Table of minimum optical phonon frequency and Debye temperature for crystals of space group P3m1

The minimum optical phonon frequency and Debye temperature of 10 crystals of space group P3m1 were calculated with SevenNet-0, using SevenNet 0.13.0, and are collected in the table.

<table>
<tr><th>crystal</th><th>min. optical phonon at Γ (cm⁻¹)</th><th>elastic Debye temperature (K)</th></tr>
<tr><td>Hg6SeS5</td><td>14.99</td><td>141</td></tr>
<tr><td>In3SbAsN</td><td>23.99</td><td>149</td></tr>
<tr><td>MgCo7O8</td><td>33.19</td><td>329</td></tr>
<tr><td>Al4SbAs2P</td><td>43.14</td><td>315</td></tr>
<tr><td>InNi2AuBi</td><td>51.95</td><td>158</td></tr>
<tr><td>Si7PbC8</td><td>57.96</td><td>696</td></tr>
<tr><td>Zn2Be2SeS3</td><td>60.82</td><td>380</td></tr>
<tr><td>NiCuRh</td><td>92.47</td><td>365</td></tr>
<tr><td>HfWC</td><td>110.00</td><td>316</td></tr>
<tr><td>TiNbCN</td><td>132.28</td><td>640</td></tr>
</table>

Crystals with a higher minimum optical phonon frequency mostly have a higher Debye temperature as well. HfWC and Si7PbC8 go against this: HfWC has the higher minimum optical phonon frequency (110.00 cm⁻¹ against 57.96 cm⁻¹), yet its Debye temperature is lower (316 K against 696 K). Si7PbC8 has the highest Debye temperature in the table (696 K) and Hg6SeS5 the lowest (141 K).